For 16 crystals that contain ruthenium, we calculate the maximum zone-centre phonon frequency without LO shift and minimum optical phonon frequency with LDA, running the calculations in VASP 6.6.1, and collect the results in the table below.

| crystal | structure | max. phonon at Γ, no LO shift (cm⁻¹) | min. optical phonon at Γ (cm⁻¹) |
|---|---|---|---|
| VRuO4 | P2_1/c | 646 | -247.3 |
| NbCoRuMo | Pmmm | 276 | 101.3 |
| AlRu | P2_13 | 413 | 119.9 |
| Ru2WMo | P4/mmm | 221 | 123.8 |
| Al2PdRu | P4/mmm | 400 | 124.0 |
| NbAlRu2 | P4/mmm | 377 | 159.4 |
| TiAlRu2 | P4/mmm | 374 | 159.8 |
| RuMo | P4/mmm | 217 | 162.9 |
| RuSi | P2_13 | 451 | 163.1 |
| CuRu | P4/mmm | 265 | 165.9 |
| Al2NiRu | P4/mmm | 395 | 168.6 |
| Al2CoRu | P4/mmm | 394 | 185.5 |
| NiRu | P4/mmm | 250 | 189.3 |
| RuP2 | Pnnm | 515 | 193.4 |
| FeCoRuSi | F-43m | 322 | 233.2 |
| Al2Ru | antifluorite | 331 | 269.3 |

We find no obvious pattern linking the minimum optical phonon frequency to the maximum zone-centre phonon frequency without LO shift across the table. Between VRuO4, at -247.3 cm⁻¹, and Al2Ru, at 269.3 cm⁻¹, lie the minimum optical phonon frequencies of all the other crystals. Negative numbers in the phonon column do not describe real vibrations. They represent imaginary frequencies, which reveal that the structure is unstable in this form.